### Computed density, volume per atom and density of states near the Fermi level of crystals of space group P3m1

Calculations with r2SCAN in VASP 6.6.1 were carried out for 17 crystals of space group P3m1. The table lists the resulting density, volume per atom and density of states near the Fermi level. No calculation was needed for the mean atomic mass, which followed from the formula.

| crystal | mean atomic mass (u) | density (g/cm³) | volume per atom (Å³) | DOS within 0.2 eV of the Fermi level (states/eV per atom) |
|---|---|---|---|---|
| MoSi3C4 | 28.5 | 4.331 | 10.94 | 0.22 |
| NbVSi3C5 | 28.8 | 4.239 | 11.29 | 0.32 |
| ZrTi2CN2 | 37.8 | 5.896 | 10.66 | 0.37 |
| Nb2VCN2 | 46.1 | 7.481 | 10.24 | 0.54 |
| Si3Ge4C | 48.3 | 4.252 | 18.88 | 0.08 |
| AlWCN | 59.2 | 8.305 | 11.84 | 0.23 |
| WSiN2 | 60.0 | 9.565 | 10.41 | 0.08 |
| AlCuAg | 66.1 | 7.438 | 14.76 | 0.29 |
| Ga2SbP | 73.0 | 4.972 | 24.39 | 0.02 |
| MgSnAs2 | 73.2 | 4.384 | 27.73 | 0.07 |
| HfTaNb2N4 | 75.2 | 11.293 | 11.05 | 0.25 |
| HfTaNbN3 | 82.4 | 12.482 | 10.96 | 0.40 |
| Ge2Sn | 88.0 | 5.428 | 26.92 | 0.04 |
| InNiAg2 | 97.3 | 9.520 | 16.97 | 0.51 |
| HfW2CN2 | 97.7 | 15.035 | 10.79 | 0.42 |
| In2Ni2Bi | 111.2 | 9.469 | 19.50 | 0.50 |
| PtSnPb4C4 | 119.1 | 10.074 | 19.63 | 0.46 |

The density ranged from 4.239 g/cm³ for NbVSi3C5 to 15.035 g/cm³ for HfW2CN2. As a rule, where the density was higher, the mean atomic mass was higher too. Against the tendency, WSiN2 shows a higher density than Ge2Sn (9.565 g/cm³ vs. 5.428 g/cm³), while its mean atomic mass is lower (60.0 u vs. 88.0 u). Ge2Sn was the less dense of the two even though its atoms were heavier. Each atom took up more room, 26.92 Å³ against 10.41 Å³ for WSiN2, and since density is mean atomic mass over volume per atom, this accounted for the difference. The mean density was 12.937 g/cm³ among the 3 crystals that contain hafnium and 6.811 g/cm³ among the rest. WSiN2 (9.565 g/cm³) and In2Ni2Bi (9.469 g/cm³) were nearly equal in density. The mean atomic mass, however, was 60.0 u for WSiN2 and 111.2 u for In2Ni2Bi.